Crystals that contain oxygen: mean nearest-neighbour distance and formation energy

Values of mean nearest-neighbour distance and formation energy for 13 crystals that contain oxygen follow. They were calculated with PBE in Quantum ESPRESSO.

| crystal | mean nearest-neighbour distance (Å) | formation energy (eV/atom) |
|---|---|---|
| SrZnO2 (P4/mmm) | 2.4019 | −1.75 |
| Cs2TaNbO6 (P4/mmm) | 2.2397 | −2.32 |
| K4BiAsO5 (Amm2) | 2.2384 | −1.34 |
| HfSnPb2O6 (P4/mmm) | 2.2367 | −1.94 |
| BaFe2PbO6 (P4/mmm) | 2.1160 | −1.52 |
| Na2ZnO2 (P2_1/c) | 2.1139 | −1.35 |
| In2O3 (C2/m) | 2.1025 | −1.50 |
| CuBiO3 (R-3c) | 1.9645 | −0.70 |
| CuO (P4_2/mmc) | 1.9578 | −0.57 |
| Ti2MnCdO6 (R-3) | 1.9465 | −2.34 |
| YAlO3 (Cc) | 1.8400 | −3.19 |
| V3InO6 (R3) | 1.7711 | −1.89 |
| Na2MgC2O6 (R-3) | 1.5635 | −1.90 |

The mean nearest-neighbour distance is largest for SrZnO2 (2.4019 Å) and smallest for Na2MgC2O6 (1.5635 Å). Mean nearest-neighbour distance and formation energy show no clear relation in this table. The mean nearest-neighbour distance hardly separates CuO (1.9578 Å) from Ti2MnCdO6 (1.9465 Å), while the formation energy does, at −0.57 eV/atom and −2.34 eV/atom.